A table of formation energies for crystals that contain tungsten

We calculated the formation energies of 14 crystals that contain tungsten with optB88-vdW in CP2K 2026.2, and the results are listed below. The mean atomic mass is fixed by the formula, so it is not a calculated result like the rest.

```json
[
  {"crystal": "VWS4 (Pmmn)", "formation energy (eV/atom)": -1.1057, "mean atomic mass (u)": 61},
  {"crystal": "NbWSiC (R3m)", "formation energy (eV/atom)": -0.1405, "mean atomic mass (u)": 79},
  {"crystal": "WS3 (P4/nmm)", "formation energy (eV/atom)": -0.2733, "mean atomic mass (u)": 70},
  {"crystal": "W2Mo2Te5S3 (Pm)", "formation energy (eV/atom)": -0.4064, "mean atomic mass (u)": 108},
  {"crystal": "Ti6VW3Si6 (P312)", "formation energy (eV/atom)": -0.5231, "mean atomic mass (u)": 66},
  {"crystal": "W2Te3Se (P2_1/m)", "formation energy (eV/atom)": -0.1379, "mean atomic mass (u)": 138},
  {"crystal": "TiVW2C2 (Pm)", "formation energy (eV/atom)": -0.4491, "mean atomic mass (u)": 82},
  {"crystal": "WMoC (I4_1md)", "formation energy (eV/atom)": -0.0851, "mean atomic mass (u)": 97},
  {"crystal": "WSeS (R3m)", "formation energy (eV/atom)": -0.7809, "mean atomic mass (u)": 98},
  {"crystal": "WTe2 (P6_3/mmc)", "formation energy (eV/atom)": 0.0265, "mean atomic mass (u)": 146},
  {"crystal": "V3WTe7Se (Pm)", "formation energy (eV/atom)": -0.2951, "mean atomic mass (u)": 109},
  {"crystal": "Re2W2TeSe7 (Pm)", "formation energy (eV/atom)": -0.2491, "mean atomic mass (u)": 118},
  {"crystal": "Zr2WSnSe8 (P3m1)", "formation energy (eV/atom)": -0.8147, "mean atomic mass (u)": 93},
  {"crystal": "W3Mo (Ama2)", "formation energy (eV/atom)": 0.0973, "mean atomic mass (u)": 162}
]
```

If you sort the crystals by formation energy, the mean atomic mass generally climbs along with it, if not at every single step. Not all crystals follow this pattern. The formation energy is higher for WS3 (-0.2733 eV/atom) than for WSeS (-0.7809 eV/atom), whereas the mean atomic mass of WS3 (70 u) is lower than that of WSeS (98 u). Compare NbWSiC with W2Te3Se: the formation energy is almost equal, -0.1405 eV/atom against -0.1379 eV/atom, while the mean atomic mass is 79 u against 138 u.